**Band gap and volume per atom of crystals that contain sodium**

This data set holds 17 crystals that contain sodium with their band gap and volume per atom, all calculated with PBEsol using VASP.

| crystal | band gap (eV) | volume per atom (Å³) |
|---|---|---|
| CsRbNa2Be2F8 (P3) | 6.29 | 17.040 |
| NaLiSb2F12 (R-3m) | 4.90 | 16.698 |
| K3NaCl4 (Pm-3m) | 4.78 | 28.716 |
| NaBBr4 (Cmcm) | 4.19 | 30.156 |
| NaBr (Cmcm) | 3.62 | 27.226 |
| NaLaZr2O6 (Pmma) | 3.61 | 13.383 |
| NaLi3Nb4O12 (R3) | 3.27 | 10.937 |
| Na6B2Se5S (P1) | 2.03 | 22.802 |
| Na3AsSe3 (P2_13) | 1.97 | 24.395 |
| Na2ZnSnO4 (P-1) | 1.87 | 11.496 |
| NaCaAs (P4/nmm) | 1.05 | 29.480 |
| NaLuCo4O8 (F-43m) | 0.81 | 10.210 |
| NaLiIn2Te4 (I422) | 0.45 | 29.076 |
| NaHgH3 (cubic perovskite) | 0.00 | 12.190 |
| NaCu4SeS3 (P3m1) | 0.00 | 16.960 |
| Na2Mg2GeSe (Pmm2) | 0.00 | 26.780 |
| NaSnSb (P4/nmm) | 0.00 | 32.353 |

The table showed no evident trend linking the volume per atom to the band gap. The 4 crystals that contain oxygen averaged 11.506 Å³ in volume per atom, while all other crystals averaged 24.144 Å³. Of all entries, NaSnSb had the largest volume per atom, at 32.353 Å³, and NaLuCo4O8 the smallest, at 10.210 Å³.

Band gaps calculated with PBEsol are usually smaller than measured ones.